The table lists maximum atomic spin moment, volume per atom and formation energy for 12 crystals that contain iron, calculated with PBE in VASP 6.6.1. The mean atomic mass column comes from the formula alone.

| crystal | structure | max. spin moment of an atom (μB) | volume per atom (Å³) | formation energy (eV/atom) | mean atomic mass (u) |
|---|---|---|---|---|---|
| In2Fe21B6 | Fm-3m | 2.68 | 10.73 | -0.145 | 50.59 |
| FeSbO4 | I4_1md | 2.67 | 11.28 | -1.316 | 40.27 |
| VFe2Ni | R-3m | 1.83 | 11.46 | -0.101 | 55.33 |
| Fe5Ni | P-3m1 | 2.56 | 11.76 | 0.102 | 56.32 |
| Hf2FeCo3 | P6_3/mmc | 1.91 | 13.69 | -0.361 | 98.27 |
| Zr2FeIr5B2 | P4/mbm | 2.97 | 13.84 | -0.660 | 122.10 |
| Ti2Nb4Fe7 | R-3m | 1.55 | 13.86 | -0.178 | 66.02 |
| YAl3Fe2 | P6/mmm | 1.60 | 16.29 | -0.350 | 46.92 |
| LuFeGe | Pnma | 1.65 | 17.15 | -0.516 | 101.15 |
| FeBiP | P2_1/c | 0.00 | 18.22 | -0.124 | 98.60 |
| BaSrFe4 | C222_1 | 1.88 | 21.46 | 0.588 | 74.72 |
| Y10Cd3Fe | P6_3/mmc | 0.00 | 27.95 | -0.196 | 91.58 |

Although Zr2FeIr5B2 and Ti2Nb4Fe7 have almost equal volume per atom (13.84 Å³, 13.86 Å³), the maximum atomic spin moment is 2.97 μB for Zr2FeIr5B2 and 1.55 μB for Ti2Nb4Fe7. On the whole, the maximum atomic spin moment is smaller where the volume per atom is larger. The trend does not hold for BaSrFe4 and Ti2Nb4Fe7. BaSrFe4 has the larger volume per atom, 21.46 Å³ against 13.86 Å³, but its maximum atomic spin moment is larger, 1.88 μB against 1.55 μB.